**Crystals of four elements compared by band gap and maximum atomic spin moment**

For 7 crystals of four elements we calculated the band gap and maximum atomic spin moment with PBEsol+U, using VASP 6.6.1. The results are collected in the table below. Before these calculations, all structures had been relaxed with r2SCAN. The mean atomic mass follows from the formula, so it does not depend on the method used.

| crystal | mean atomic mass (u) | band gap (eV) | max. spin moment of an atom (μB) |
|---|---|---|---|
| LuFe2BiO6 (P4/mmm) | 59 | 0.77 | 4.511 |
| Sr2WMoO6 (Fm-3m) | 55 | 0.00 | 2.221 |
| La2TiCoO6 (Fm-3m) | 48 | 0.00 | 2.678 |
| TaV2MoO6 (R3) | 47 | 0.00 | 1.826 |
| HfTiMo2O8 (P2/m) | 46 | 0.00 | 1.771 |
| Li2MnSnS4 (Pc) | 39 | 1.90 | 4.512 |
| NaY2FeO6 (R-3) | 35 | 1.21 | 3.056 |

The table shows a positive tendency between maximum atomic spin moment and band gap. A larger maximum atomic spin moment mostly comes with a larger band gap. A counterexample: LuFe2BiO6 (maximum atomic spin moment 4.511 μB, band gap 0.77 eV) and NaY2FeO6 (maximum atomic spin moment 3.056 μB, band gap 1.21 eV). The maximum atomic spin moment of LuFe2BiO6 is larger, yet its band gap is smaller. The 3 crystals that contain molybdenum have a mean maximum atomic spin moment of 1.939 μB. The others average 3.689 μB. The largest maximum atomic spin moment in the table belongs to Li2MnSnS4, and the smallest maximum atomic spin moment belongs to HfTiMo2O8. LuFe2BiO6 and Li2MnSnS4 are close in maximum atomic spin moment, at 4.511 μB and 4.512 μB, while their band gap differs noticeably: 0.77 eV for LuFe2BiO6, 1.90 eV for Li2MnSnS4.